Results for crystals that contain hafnium: band gaps

The following table gives calculated values for 9 crystals that contain hafnium: the band gaps, obtained with AM05 in SIESTA. These calculations use structures that had already been relaxed with r2SCAN. Note on the mass column: these values follow from the formulas and are not calculated results.

| crystal | structure | band gap (eV) | mean atomic mass (u) |
|---|---|---|---|
| HfRu5N6 | P-6m2 | 0.0 | 63.99 |
| Hf2TiVN4 | P4mm | 0.0 | 63.98 |
| HfMoN2 | P-6m2 | 0.0 | 75.61 |
| Zr2HfSiC4 | P3m1 | 0.9 | 54.63 |
| HfGeO4 | Pmmn | 1.1 | 52.52 |
| Ba2HfTiO6 | Pmm2 | 2.3 | 59.70 |
| SrHfAl2O6 | I-42m | 3.2 | 41.61 |
| KScHf2O6 | Amm2 | 3.4 | 53.70 |
| Zr3HfO8 | C2/m | 3.5 | 48.35 |

If we take only the 5 crystals that contain oxygen, the mean band gap is 2.7 eV. The crystals outside this group give a mean of 0.2 eV. There is a general trend in the table. When the band gap is larger, the mean atomic mass is in most cases lower. The trend does not hold for Ba2HfTiO6 and Zr2HfSiC4. Although Ba2HfTiO6 has the larger band gap, 2.3 eV compared with 0.9 eV, its mean atomic mass of 59.70 u is higher than that of Zr2HfSiC4, 54.63 u.

As is usual for AM05, these band gaps are likely smaller than measured ones. Some of these crystals exist only on paper, and calculations like these do not show which of them can be made.